Below you will find 15 crystals of space group I4/mmm, together with their volume per atom, density and formation energy. These numbers were calculated using VASP and PBE. Unlike the other columns, the mean atomic mass is simply worked out from the formula of each crystal.

```
crystal       volume per atom (Å³)  mean atomic mass (u)  density (g/cm³)  formation energy (eV/atom)
NaLi2Si                      17.32                    16             1.56                      -0.075
Ca4ZnO5                      13.45                    31             3.77                      -2.598
Sr2CuO4                      13.50                    43             5.32                      -1.800
K4TaBiSb2O12                 13.56                    49             6.01                      -1.679
Cs2NaAgF6                    18.96                    51             4.47                      -2.134
CaNi2Ge2                     16.88                    61             5.96                      -0.547
Zn3Ge                        16.40                    67             6.81                       0.126
Na3AuBr4                     26.67                    73             4.56                      -1.193
Al2Pd3                       14.68                    75             8.44                      -0.828
YAl8Au4                      17.78                    84             7.85                      -0.344
ZrAg2                        19.21                   102             8.84                      -0.062
In4Cu                        23.60                   105             7.36                       0.058
EuMnSb2                      25.68                   113             7.28                      -0.500
AgSn2                        24.30                   115             7.87                       0.039
BaRu2Bi2                     26.57                   151             9.47                      -0.074
```

The mean atomic mass and the volume per atom tend to rise together in this table, although not without exception. Compared with Cs2NaAgF6, Al2Pd3 has the higher mean atomic mass (75 u against 51 u), yet its volume per atom of 14.68 Å³ is smaller than the 18.96 Å³ of Cs2NaAgF6. If we pick out the 3 crystals that contain oxygen, their average volume per atom is 13.50 Å³. For the others, it is 20.67 Å³. As a rule, PBE gives volumes a little above the measured ones, and therefore densities a little below them.